Mean nearest-neighbour distance and net spin moment per atom of 12 films that contain tin, from PBEsol calculations in the unnamed code.

| crystal | crystal structure | film | mean nearest-neighbour distance (Å) | net moment per atom (μB) |
|---|---|---|---|---|
| ScVSn2(100) | Pmn2_1 | 4.2 Å | 2.8379 | 0.68 |
| Ti3Sn(110) | Fm-3m | 6.9 Å | 2.7592 | 0.43 |
| Fe4Sn3Pb(10-11) | – | 8 Å, Pb at the surface | 2.5469 | 1.05 |
| Ti3Mn3Rh3Ge2Sn(110) | – | 13 Å, Sn at the surface | 2.5390 | 0.20 |
| Mn3Ni3Sn2(0001) | – | 8 Å, Ni at the surface | 2.5172 | 1.18 |
| Mn3Sn(0001) | – | 8 Å, Mn at the surface | 2.5143 | 1.61 |
| MnNi2Sn(110) | Heusler | 6.3 Å | 2.5117 | 1.10 |
| Fe3Sn(0001) | – | 8 Å, Sn at the surface | 2.4977 | 1.68 |
| Fe4GeSn3(10-11) | – | 8 Å, Ge at the surface | 2.4853 | 1.03 |
| Fe6GeSn(0001) | – | 8 Å, Ge at the surface | 2.4818 | 1.69 |
| GaFe6Sn(0001) | – | 8 Å, Ga at the surface | 2.4782 | 1.69 |
| Fe6SiSn(0001) | – | 8 Å, Si at the surface | 2.4621 | 1.67 |

Fe4Sn3Pb(10-11) and Ti3Mn3Rh3Ge2Sn(110) have nearly the same mean nearest-neighbour distance (2.5469 Å, 2.5390 Å) but clearly different net spin moment per atom (1.05 μB, 0.20 μB). On the whole, the larger the mean nearest-neighbour distance, the smaller the net spin moment per atom. Mn3Ni3Sn2(0001) and Fe4GeSn3(10-11) go against this. Mn3Ni3Sn2(0001) has the larger mean nearest-neighbour distance (2.5172 Å against 2.4853 Å) but a larger net spin moment per atom (1.18 μB against 1.03 μB). Averaged over the 6 crystals that contain iron, net spin moment per atom is 1.47 μB. The remaining crystals average 0.87 μB.